The band gaps of 8 crystals that contain selenium appear in the table that follows. They come from calculations with r2SCANh, carried out in the unnamed code. The mean atomic mass is simply worked out from the formula, and so stands apart from the calculated values.

```
crystal     structure  band gap (eV)  mean atomic mass (u)
Li2Se    antifluorite           4.00                    31
BeSe      zinc blende           3.65                    44
CaSe        rock salt           3.10                    60
ZnSe      zinc blende           2.49                    72
WSe2         P6_3/mmc           1.60                   114
CdSe      zinc blende           1.57                    96
PbSe      zinc blende           1.18                   143
PbSe        rock salt           1.01                   143
```

Of all the crystals listed, Li2Se has the largest band gap (4.00 eV) and PbSe (rock salt) the smallest (1.01 eV). Crystals with a higher mean atomic mass tend, on the whole, to have a smaller band gap. This does not hold for every pair. Although the mean atomic mass of WSe2 (114 u) is higher than that of CdSe (96 u), the band gap of WSe2 is larger: 1.60 eV against 1.57 eV.